The values in the table are not measured but calculated: formation energy and volume per atom for 9 crystals of space group P-6m2 that contain nitrogen, obtained with PBEsol in VASP 6.6.1. The calculations say nothing about whether each of these crystals can be made. Some of them exist only on paper so far.

```
crystal    formation energy (eV/atom)  volume per atom (Å³)
Mg2MoBrN2                      −0.608                  13.8
Ba6NaLiN2                      −0.309                  40.4
Ta5MoN6                        −1.205                  10.5
Na2NCl                         −0.867                  18.7
Nb2AlN3                        −1.203                   9.9
HfRuN2                         −0.363                  10.6
FeCN2                           0.142                   9.7
TiNb2N3                        −1.464                  10.3
CrW2MoN4                       −0.580                   9.5
```

Of the crystals in the table, FeCN2 has the highest formation energy, 0.142 eV/atom, and TiNb2N3 the lowest, −1.464 eV/atom. In this table, the volume per atom and the formation energy show no clear relation. Look at Ta5MoN6 (volume per atom 10.5 Å³, formation energy −1.205 eV/atom) and HfRuN2 (volume per atom 10.6 Å³, formation energy −0.363 eV/atom): close in the one, clearly apart in the other.